For 20 crystals that contain silver, we calculated the density of states near the Fermi level, Drude plasma energy and electron mean free path at 300 K with r2SCAN, using the unnamed code. The results are collected in the table below.

| crystal | DOS within 0.2 eV of the Fermi level (states/eV per atom) | Drude plasma energy (eV) | electron mean free path at 300 K (nm) |
|---|---|---|---|
| TiAg (P-3m1) | 0.8 | 2.51 | 2 |
| Ag2O (CdI2 type) | 0.6 | 4.57 | 4 |
| GaAgPtRu (F-43m) | 0.9 | 5.20 | 5 |
| AgPt2 (I4/mmm) | 1.1 | 6.02 | 6 |
| MgScAg2 (Heusler) | 0.6 | 5.48 | 8 |
| ZrAg (P4/nmm) | 0.5 | 4.49 | 9 |
| SrCuAgGe2 (I-4m2) | 0.3 | 5.59 | 11 |
| AgPt3 (Cu3Au type) | 0.9 | 6.53 | 11 |
| In3Ni2Ag (Cmmm) | 0.5 | 5.56 | 11 |
| InCu4Ag (F-43m) | 0.4 | 7.10 | 13 |
| CaAg2Ge2 (I4/mmm) | 0.3 | 5.39 | 14 |
| CuAgSn (half-Heusler) | 0.3 | 8.37 | 14 |
| Al3Ag (Pmmm) | 0.3 | 9.54 | 15 |
| In4NiAg (P4/mmm) | 0.4 | 6.97 | 15 |
| LiAg (WC type) | 0.3 | 7.75 | 16 |
| Al5Ag (P4/mmm) | 0.3 | 9.58 | 16 |
| CuAg (WC type) | 0.3 | 8.76 | 21 |
| Cu3Ag (Cmmm) | 0.3 | 8.82 | 33 |
| CuAg2 (I4/mmm) | 0.3 | 8.85 | 34 |
| Ag3Pt (I4/mmm) | 0.3 | 6.66 | 47 |

Of all entries, Al5Ag has the highest Drude plasma energy (9.58 eV), while TiAg has the lowest (2.51 eV). In most cases, the crystal with the longer electron mean free path at 300 K also has the higher Drude plasma energy.

Compare Ag3Pt and Al3Ag: Ag3Pt has a longer electron mean free path at 300 K, 47 nm against 15 nm, and still its Drude plasma energy of 6.66 eV is lower than the 9.54 eV of Al3Ag. Comparing CaAg2Ge2 with AgPt2 gives another case of this kind. The electron mean free path at 300 K is longer for CaAg2Ge2, 14 nm against 6 nm for AgPt2, but the Drude plasma energy of CaAg2Ge2, at 5.39 eV, is lower than the 6.02 eV found for AgPt2. The mean Drude plasma energy is 7.92 eV among the 6 crystals that contain copper and 6.16 eV among all others.